The following table lists 9 indium vacancies together with their defect formation energy, outward shift of the neighbours and maximum shift of a host atom, values that were obtained from MACE-MPA-0+D3(BJ) calculations carried out in MACE 0.3.16.

| crystal | crystal structure | defect | defect formation energy (eV) | mean outward shift of neighbours (Å) | max. shift of a host atom (Å) |
|---|---|---|---|---|---|
| InSe | P6_3/mmc | In vacancy, +1.5% biaxial strain in the (0001) plane, cell of 31 atoms | 2.171 | -0.73 | 1.4 |
| GaInAs2 | P-4m2 | In vacancy (site 1 of 2), cell of 23 atoms | 2.397 | -0.47 | 0.5 |
| AlInAsP | P3m1 | In vacancy, cell of 35 atoms | 2.043 | -0.42 | 0.6 |
| AlIn6As5P2 | Cm | In vacancy (site 6 of 6), cell of 27 atoms | 2.413 | -0.39 | 0.4 |
| In2SbAs | P3m1 | In vacancy (next to 3 As and 1 Sb), +1% biaxial strain in the (0001) plane, cell of 35 atoms | 1.830 | -0.27 | 0.6 |
| GaIn3P4 | Cm | In vacancy (site 1 of 3), cell of 31 atoms | 2.824 | -0.27 | 0.4 |
| Ga2InN3 | P6_3mc | In vacancy, cell of 35 atoms | 5.288 | 0.01 | 0.2 |
| MgAlInO4 | Imma | In vacancy, cell of 27 atoms | 8.050 | 0.06 | 0.1 |
| InCuO2 | P6_3/mmc | In vacancy, cell of 31 atoms | 5.391 | 0.15 | 0.2 |

Broadly speaking, the outward shift of the neighbours falls as the maximum shift of a host atom rises in this set, so that crystals with a larger maximum shift of a host atom mostly show a smaller outward shift of the neighbours. An exception can be seen in the In vacancy in In2SbAs compared with the In vacancy in GaInAs2, since the In vacancy in In2SbAs has a larger maximum shift of a host atom (0.6 Å as opposed to 0.5 Å) but a larger outward shift of the neighbours (-0.27 Å as opposed to -0.47 Å). Of all the crystals listed, the In vacancy in InCuO2 shows the largest outward shift of the neighbours (0.15 Å), while the smallest outward shift of the neighbours belongs to the In vacancy in InSe (-0.73 Å). The defects considered here are neutral, and their energies refer to atoms exchanged with the pure elements.